A table of lattice parameter b and mean nearest-neighbour distance for crystals of space group Cmmm that contain sulfur

The table below collects the lattice parameter b and mean nearest-neighbour distance for 7 crystals of space group Cmmm that contain sulfur, computed with CHGNet 0.3.0 in the chgnet package.

| crystal | b (Å) | mean nearest-neighbour distance (Å) |
|---|---|---|
| Cr2S3O3 | 8.7431 | 2.01 |
| NbInS4 | 9.3218 | 2.47 |
| NbSO | 8.7676 | 2.20 |
| MgCd3S4 | 11.0505 | 2.66 |
| TaSO | 8.6021 | 2.19 |
| HfSnS4 | 8.6318 | 2.55 |
| SnPb3S4 | 11.9419 | 2.98 |

Broadly, crystals with a larger lattice parameter b also have a larger mean nearest-neighbour distance, though not every pair follows this. Take NbSO and HfSnS4, though. The lattice parameter b of NbSO is larger, 8.7676 Å to 8.6318 Å, but its mean nearest-neighbour distance, at 2.20 Å, is smaller than the 2.55 Å of HfSnS4. A pair worth pointing out is Cr2S3O3 and HfSnS4, whose lattice parameter b is nearly equal at 8.7431 Å and 8.6318 Å while their mean nearest-neighbour distance clearly isn't, at 2.01 Å and 2.55 Å.